The 13 crystals of space group P6_322 in the table were treated with MACE-MPA-0 in MACE, and their lattice parameter a and formation energy are given as calculated. Unlike the other columns, the mean atomic mass comes from the formula, not from the calculations.

```
crystal  a (Å)  mean atomic mass (u)  formation energy (eV/atom)
Zr3O      5.68                    72                     -1.4349
ReO3      4.92                    59                     -1.6921
Al5W      4.88                    53                     -0.1540
Zr3CN2    5.59                    52                     -1.4172
Zr3C2N    5.64                    52                     -1.0871
Co3N      4.54                    48                      0.0365
Ni3N      4.54                    48                      0.0014
V3N       4.87                    42                     -0.6848
Al5Mo     4.89                    38                     -0.2452
RuO3      4.83                    37                     -0.8585
GeO2      5.24                    35                     -1.7648
CrAl5     4.81                    31                     -0.0545
SiO2      5.11                    20                     -2.9783
```

Crystals that contain zirconium, 3 in number, average 5.64 Å in lattice parameter a, while the remainder average 4.86 Å. The lattice parameter a broadly decreases as the formation energy increases across the table.

Compared with SiO2, Zr3O has a higher formation energy (-1.4349 eV/atom against -2.9783 eV/atom) but a larger lattice parameter a (5.68 Å against 5.11 Å), contrary to the trend. Another counterexample concerns Zr3C2N and ReO3. Although Zr3C2N has the higher formation energy of the two (-1.0871 eV/atom versus -1.6921 eV/atom), its lattice parameter a is larger (5.64 Å versus 4.92 Å).